The Young's modulus and elastic constant C13 given here for 11 crystals that contain indium are calculated values (PET-OMat-S, UPET 0.3.1).

| crystal | structure | Young's modulus (GPa) | C13 (GPa) |
|---|---|---|---|
| Al2GaIn3N6 | P31m | 199 | 79.06 |
| InSb | wurtzite | 50 | 20.93 |
| AlGa2InAs2N2 | P3m1 | 80 | 56.58 |
| In3Fe | P4_2/mnm | 102 | 59.99 |
| InFe2Co4Ge | P4/nmm | 164 | 154.15 |
| In5AsP4 | R3m | 76 | 29.22 |
| Al3In4As4P3 | R3m | 83 | 32.18 |
| Al2Ga2InAs5 | R3m | 87 | 29.51 |
| ScAl2In3N6 | P31m | 179 | 85.60 |
| In6Sb5N | P-4m2 | 48 | 33.56 |
| Ga2InP3 | I-4m2 | 102 | 51.30 |

In general, the Young's modulus is higher where the elastic constant C13 is higher. AlGa2InAs2N2 and Al2Ga2InAs5 do not follow this trend. AlGa2InAs2N2 has the higher elastic constant C13 (56.58 GPa against 29.51 GPa), but its Young's modulus is lower (80 GPa against 87 GPa). Al2GaIn3N6 has the highest Young's modulus of all entries, 199 GPa, while In6Sb5N has the lowest Young's modulus, 48 GPa.